The table holds 11 crystals that contain nitrogen. It lists their density and maximum zone-centre phonon frequency without LO shift. MACE was used to compute these with MACE-MPA-0+D3(BJ).

| crystal | structure | density (g/cm³) | max. phonon at Γ, no LO shift (cm⁻¹) |
|---|---|---|---|
| HfNCl | R-3m | 7.464 | 610 |
| Y2GaInN4 | R3m | 6.798 | 541 |
| LaZrNO2 | Imma | 6.483 | 753 |
| YInN2 | P-4m2 | 5.621 | 561 |
| GaAlN2 | P-4m2 | 4.745 | 712 |
| YScAl2N4 | P4mm | 4.605 | 788 |
| YAl4N5 | Immm | 4.571 | 768 |
| NaGeNO | Pca2_1 | 4.015 | 761 |
| AgCNO | Cmcm | 4.007 | 2036 |
| Si3N4 | P6_3/m | 3.197 | 1005 |
| Ti2N2O | Cmc2_1 | 2.903 | 750 |

Crystals with a higher density mostly have a lower maximum zone-centre phonon frequency without LO shift. This is a tendency, not a strict rule. Compare YScAl2N4 with Ti2N2O. The density is higher for YScAl2N4, at 4.605 g/cm³ against 2.903 g/cm³. The maximum zone-centre phonon frequency without LO shift of YScAl2N4, 788 cm⁻¹, is nevertheless higher than that of Ti2N2O, 750 cm⁻¹. The highest maximum zone-centre phonon frequency without LO shift belongs to AgCNO, with 2036 cm⁻¹. The lowest belongs to Y2GaInN4, with 541 cm⁻¹. NaGeNO has a density of 4.015 g/cm³, and AgCNO one of 4.007 g/cm³. These are nearly equal. The maximum zone-centre phonon frequency without LO shift is 761 cm⁻¹ for NaGeNO but 2036 cm⁻¹ for AgCNO.